Calculated values of the minimum optical phonon frequency, maximum zone-centre phonon frequency without LO shift and density for 9 crystals of space group Pmmm are summarized below. The calculations used SevenNet-0 as implemented in SevenNet 0.13.0.

| crystal | min. optical phonon at Γ (cm⁻¹) | max. phonon at Γ, no LO shift (cm⁻¹) | density (g/cm³) |
|---|---|---|---|
| BaSrHfTiO6 | -273 | 757.83 | 6.68 |
| BaSrHfNbO6 | 41 | 674.93 | 6.90 |
| BaSrZrNbO6 | -31 | 644.57 | 5.77 |
| CuPbSO | -160 | 371.26 | 7.49 |
| Ag3Hg3P2 | -79 | 355.44 | 7.67 |
| Ni3Pd | 100 | 267.41 | 9.73 |
| Co2NiPt | 99 | 253.85 | 12.71 |
| VFeCoNi | 34 | 231.52 | 8.27 |
| NiAuPd4Sn2 | 46 | 162.66 | 11.60 |

The values of the density span a range between BaSrZrNbO6, at 5.77 g/cm³, and Co2NiPt, at 12.71 g/cm³. In general, the density is lower where the maximum zone-centre phonon frequency without LO shift is higher, with some exceptions. An example that departs from the trend is BaSrHfTiO6. Its maximum zone-centre phonon frequency without LO shift of 757.83 cm⁻¹ lies above the 644.57 cm⁻¹ of BaSrZrNbO6, yet its density is higher: 6.68 g/cm³ against 5.77 g/cm³. Averaged over the 4 crystals that contain nickel, the density is 10.58 g/cm³. For the remaining crystals, the average is 6.90 g/cm³. Where a phonon frequency in the table is negative, it should be read as an imaginary frequency. This means that the structure is not stable in the form considered.